This file covers 19 crystals of the CsCl type. Their density and lattice parameter a are results of calculations with PBEsol in VASP 6.6.1, not measured values. The column of mean atomic mass is computed from composition, not from the calculations.

```
crystal  density (g/cm³)  mean atomic mass (u)  a (Å)
LiW                12.36                 95.39   2.95
VH                  5.62                 25.98   2.48
AlP                 3.26                 28.98   3.09
GaAs                6.63                 72.32   3.31
CoSi                6.97                 43.51   2.75
AlCu                5.78                 45.26   2.96
CsBr                4.61                106.41   4.25
BeS                 2.82                 20.54   2.89
MgS                 2.75                 28.18   3.24
HF                  2.81                 10.00   2.28
TiB                 4.63                 29.34   2.76
TiAu               12.21                122.42   3.22
NbP                 7.04                 61.94   3.08
ZnAg                9.48                 86.62   3.12
ScAg                6.55                 76.41   3.38
TiPd                8.35                 77.14   3.13
GaN                 7.06                 41.87   2.70
LuCd               10.13                143.69   3.61
TiNi                6.75                 53.28   2.97
```

The lattice parameter a ranges from 2.28 Å for HF to 4.25 Å for CsBr. In general, a larger lattice parameter a is accompanied by a higher mean atomic mass, with some exceptions. The tendency does not hold for MgS and LiW. Although the lattice parameter a of MgS is larger (3.24 Å compared with 2.95 Å), its mean atomic mass, 28.18 u, is lower than that of LiW, 95.39 u. MgS and TiAu differ little in the lattice parameter a, at 3.24 Å and 3.22 Å, but their mean atomic mass, 28.18 u and 122.42 u, is distinctly different.